## Computed mean nearest-neighbour distance and minimum direct gap for a set of films with (110) faces that contain iodine

GPAW 26.7.0 calculations at the PBEsol level supplied the mean nearest-neighbour distance and minimum direct gap of the 13 films with (110) faces that contain iodine collected here.

\begin{tabular}{lrrrr}
\hline
crystal & crystal structure & film & mean nearest-neighbour distance (Å) & minimum direct gap (eV) \\
\hline
NaI(110) & – & 11 Å, Na at the surface & 3.13 & 3.2 \\
Na3Li3I2Cl4(110) & P2/m & 10.4 Å & 2.49 & 3.3 \\
CsI(110) & CsCl type & 6.4 Å & 3.82 & 3.5 \\
Cs2NaScI6(110) & Fm-3m & 16.8 Å & 3.09 & 2.1 \\
Rb2Na3I5(110) & – & 11 Å, Rb at the surface & 3.20 & 3.2 \\
Cs5I2Cl3(110) & – & 14 Å, I at the surface & 3.53 & 3.3 \\
Rb2IBr(110) & P4/mmm & 7.1 Å & 3.44 & 4.1 \\
Li3ICl2(110) & I4/mmm & 13.7 Å & 2.52 & 4.9 \\
Na3Li2I5(110) & – & 11 Å, Li at the surface & 2.99 & 3.2 \\
Cs2RbI3(110) & I4/mmm & 3.8 Å & 3.72 & 3.9 \\
CuI(110) & zinc blende & 14.7 Å & 2.55 & 1.5 \\
Cs3I2Br(110) & P4/mmm & 12.5 Å & 3.73 & 3.6 \\
LiI(110) & rock salt & 12.8 Å & 2.82 & 3.7 \\
\hline
\end{tabular}

At the top stands Li3ICl2(110), whose minimum direct gap of 4.9 eV is the largest in the table. At the other end lies CuI(110), at 1.5 eV. There is no obvious trend linking minimum direct gap to mean nearest-neighbour distance among these crystals.